Computed maximum zone-centre phonon frequency without LO shift, longitudinal speed of sound, elastic constant C12 and minimum optical phonon frequency for crystals of space group I4/mmm that contain arsenic

Calculations with MACE-MPA-0 in MACE supply the maximum zone-centre phonon frequency without LO shift, longitudinal speed of sound, elastic constant C12 and minimum optical phonon frequency of 11 crystals of space group I4/mmm that contain arsenic, which the following table sets side by side.

\begin{tabular}{lrrrr}
\hline
crystal & max. phonon at Γ, no LO shift (cm⁻¹) & longitudinal speed of sound (km/s) & C12 (GPa) & min. optical phonon at Γ (cm⁻¹) \\
\hline
Cs5Sr2As3 & 121.9 & 2.8 & 14.39 & 29.8 \\
Rb5Sr2As3 & 125.4 & 2.9 & 14.73 & 32.1 \\
K5Sr2As3 & 142.9 & 3.4 & 17.18 & 39.3 \\
Na5Sr2As3 & 183.6 & 3.8 & 19.02 & 33.3 \\
KMn2As2 & 264.7 & 3.6 & 23.07 & 87.3 \\
Sr4As2O & 312.9 & 4.4 & 23.85 & 57.4 \\
BaBe2As2 & 544.4 & 4.8 & 25.30 & 86.4 \\
La2As & 143.1 & 3.8 & 40.90 & 24.9 \\
LaFe2As2 & 286.9 & 4.9 & 80.80 & 92.3 \\
La2AsO2 & 450.8 & 4.8 & 88.39 & -34.6 \\
TaAs2 & 199.9 & 5.1 & 160.88 & 117.3 \\
\hline
\end{tabular}

The highest longitudinal speed of sound belongs to TaAs2 (5.1 km/s) and the lowest to Cs5Sr2As3 (2.8 km/s). Where the longitudinal speed of sound is higher, the elastic constant C12 tends to be higher too. With a longitudinal speed of sound of 4.4 km/s, Sr4As2O outranks La2As at 3.8 km/s. Its elastic constant C12, however, comes out lower: 23.85 GPa for Sr4As2O against 40.90 GPa for La2As. Swapping one element for its heavier neighbour in the same group lowers the longitudinal speed of sound each time: Na5Sr2As3 3.8 km/s, K5Sr2As3 3.4 km/s, Rb5Sr2As3 2.9 km/s, Cs5Sr2As3 2.8 km/s. Split the table in two: 5 crystals contain strontium and average a longitudinal speed of sound of 3.5 km/s, and the remaining ones average 4.5 km/s. Readers should treat any negative entry in the phonon table as an imaginary frequency. Its presence means that this arrangement of atoms is not a stable one.